# Crystals that contain barium: density and volume per atom

We calculate the density and volume per atom of 9 crystals that contain barium. We use BLYP+D3(BJ) and run the calculations in VASP. The table below shows the results. We list the mean atomic mass for comparison. It comes from the formula, not from the calculations.

\begin{tabular}{lrrrr}
\hline
crystal & structure & mean atomic mass (u) & density (g/cm³) & volume per atom (Å³) \\
\hline
BaTiO3 & Cm & 46.6 & 5.87 & 13.20 \\
BaTiO3 & Amm2 & 46.6 & 5.87 & 13.20 \\
BaTiO3 & R3m & 46.6 & 5.86 & 13.22 \\
Ba2CaMoO6 & Fm-3m & 50.7 & 5.61 & 15.01 \\
BaZrO3 & cubic perovskite & 55.3 & 6.09 & 15.08 \\
BaO2 & I4/mmm & 56.4 & 5.44 & 17.22 \\
BaNi2P2 & I4/mmm & 63.3 & 5.79 & 18.18 \\
BaS & rock salt & 84.7 & 4.28 & 32.88 \\
Ba2IBrF2 & P4mm & 86.6 & 5.20 & 27.65 \\
\hline
\end{tabular}

Crystals with a higher density mostly have a smaller volume per atom. An exception is BaZrO3 against BaTiO3 (R3m): BaZrO3 has the higher density of the two (6.09 g/cm³ against 5.86 g/cm³), yet its volume per atom of 15.08 Å³ is larger than that of BaTiO3 (R3m) (13.22 Å³). Why is BaZrO3 denser than BaTiO3 (R3m) when its atoms take more room? The mean atomic mass of BaZrO3 is 55.3 u, while that of BaTiO3 (R3m) is 46.6 u. Since density is mass divided by volume per atom, this larger mass outweighs the larger volume. Group the crystals. Those that contain oxygen (6 of them) average 5.79 g/cm³ in density. The remaining ones average 5.09 g/cm³. BaZrO3 has the highest density in the table, at 6.09 g/cm³. BaS has the lowest, at 4.28 g/cm³.